The table covers 10 crystals that contain oxygen. Its columns give the mean nearest-neighbour distance and density, computed with PET-MAD-S 1.6 in UPET 0.3.1. The mean atomic mass is not a calculated result. It follows directly from the formula. Whether each crystal can be made is not shown by these calculations. Some exist only on paper.

```
crystal             mean nearest-neighbour distance (Å)  mean atomic mass (u)  density (g/cm³)
ZrHfTiPb3O9 (P3m1)                                2.074                 72.21             8.69
CrPb2O5 (C2/m)                                    1.892                 68.30             6.97
HfSnO4 (P2_12_12)                                 2.032                 60.20             8.29
CdCu2SnO4 (C2/m)                                  1.918                 52.78             6.28
W2SiGeO8 (Pmmm)                                   1.872                 49.70             8.23
Sr4TaAlO8 (C2/m)                                  2.107                 49.03             5.96
Sr2MgWO6 (P4/mcc)                                 2.061                 47.94             6.37
MoTe2O9 (P4/mmm)                                  1.893                 41.26             5.03
YVO4 (I4_1/amd)                                   1.807                 33.97             4.23
SiGeO4 (P222_1)                                   1.661                 27.45             2.97
```

Crystals with a higher density tend to have a higher mean atomic mass as well. The rule is not strict. HfSnO4 is an exception. Its density is higher than that of CrPb2O5 (8.29 g/cm³ against 6.97 g/cm³). Yet its mean atomic mass is lower: 60.20 u against 68.30 u. Why is CrPb2O5 less dense than HfSnO4, despite heavier atoms? Each atom takes up 16.27 Å³, against 12.05 Å³. The extra room outweighs the extra mass. Density is mass per atom divided by volume per atom. The highest density belongs to ZrHfTiPb3O9, with 8.69 g/cm³. The lowest density belongs to SiGeO4, with 2.97 g/cm³.